### Crystals with the rock-salt structure that contain sulfur: calculated volume per atom, elastic constant C44, density and Debye temperature

Using optB88-vdW in CP2K 2026.2, we calculated the volume per atom, elastic constant C44, density and Debye temperature of 6 crystals with the rock-salt structure that contain sulfur, which the table below summarizes.

```
crystal,volume per atom (Å³),C44 (GPa),density (g/cm³),elastic Debye temperature (K)
MgS,18.00,61.9,2.60,603.61
CaS,23.15,35.6,2.59,470.59
ZnS,16.78,52.3,4.82,404.36
YS,20.94,22.4,4.80,373.15
LaS,25.64,17.9,5.54,290.56
LuS,19.26,20.8,8.93,287.80
```

The Debye temperature is highest for MgS (603.61 K) and lowest for LuS (287.80 K). Crystals with a higher Debye temperature tend to have a lower density. The trend does not hold for MgS and CaS. Although the Debye temperature of MgS is higher (603.61 K compared with 470.59 K), its density is higher, at 2.60 g/cm³ against 2.59 g/cm³.